Mean nearest-neighbour distance and formation energy in a set of crystals that contain niobium

Listed below are 18 crystals that contain niobium together with their mean nearest-neighbour distance and formation energy, each obtained from an r2SCAN+rVV10 calculation in the unnamed plane-wave code.

| crystal | mean nearest-neighbour distance (Å) | formation energy (eV/atom) |
|---|---|---|
| NbAlO4 (Cmc2_1) | 1.8248 | -2.90 |
| Nb2O5 (I4/mmm) | 1.9053 | -2.71 |
| Ca4TaNbAl2O12 (I4/mmm) | 2.0300 | -3.29 |
| ScNb2VB4 (P1) | 2.0896 | -0.74 |
| Sr3MgNb2O9 (P-3m1) | 2.1268 | -3.27 |
| Sr3Ta2NbO9 (P-3m1) | 2.1642 | -3.18 |
| HfNbMo2N4 (P3m1) | 2.1653 | -0.94 |
| Sr3TaNb2O9 (P-3m1) | 2.1659 | -3.17 |
| Nb4WCN4 (R3m) | 2.1697 | -0.85 |
| Ta8Nb2B5 (C2/m) | 2.2422 | -0.41 |
| NbMoSeS3 (Pm) | 2.4412 | -1.10 |
| Nb2VNi (Ama2) | 2.5140 | -0.06 |
| Nb2Co3Mo (R-3m) | 2.5417 | 0.02 |
| NbPtSe4 (P2/m) | 2.5464 | -0.57 |
| NbSi2 (P6_222) | 2.5724 | -0.56 |
| Nb3Ni (Pm-3n) | 2.6026 | -0.07 |
| NbAlRh2 (P4/mmm) | 2.6164 | -0.83 |
| Nb2Al3Cu (P6_3/mmc) | 2.6180 | -0.48 |

The formation energy ranges from -3.29 eV/atom for Ca4TaNbAl2O12 up to 0.02 eV/atom for Nb2Co3Mo. On balance, a higher formation energy goes with a larger mean nearest-neighbour distance in this set.

An exception is Ta8Nb2B5 compared with NbAlRh2: although the formation energy of Ta8Nb2B5 is higher (-0.41 eV/atom against -0.83 eV/atom), its mean nearest-neighbour distance is smaller (2.2422 Å against 2.6164 Å). If the table is divided according to whether the crystals contain oxygen, the 6 that do have a mean formation energy of -3.09 eV/atom and the rest -0.55 eV/atom.